### Crystals of space group Pmmm that contain molybdenum and their formation energy, lattice parameter a and lattice parameter b

Below you will find 7 crystals of space group Pmmm that contain molybdenum. Their formation energy, lattice parameter a and lattice parameter b were computed with r2SCAN+SOC in the unnamed code. The mean atomic mass in the table is not a calculated result. It follows directly from the formula.

| crystal | formation energy (eV/atom) | a (Å) | b (Å) | mean atomic mass (u) |
|---|---|---|---|---|
| AlIrWMo | -0.29 | 3.139 | 4.236 | 125 |
| Ti3MoN4 | -1.52 | 2.988 | 4.264 | 37 |
| PtIrWMo | -0.27 | 3.856 | 3.868 | 167 |
| Ta3MoC4 | -0.52 | 3.135 | 4.449 | 86 |
| IrRuWMo | -0.13 | 3.862 | 3.901 | 143 |
| AgPtW3Mo3 | 0.26 | 3.959 | 3.999 | 143 |
| RhIrWMo | -0.24 | 3.879 | 3.885 | 144 |

On the whole, a higher formation energy goes with a larger lattice parameter a in this table. Expect some exceptions. Not every pair follows this. For IrRuWMo the formation energy is -0.13 eV/atom and the lattice parameter a is 3.862 Å. For RhIrWMo they are -0.24 eV/atom and 3.879 Å. So the higher formation energy here comes with the smaller lattice parameter a. AgPtW3Mo3 comes out on top in lattice parameter a, at 3.959 Å, while Ti3MoN4 sits at the bottom with 2.988 Å.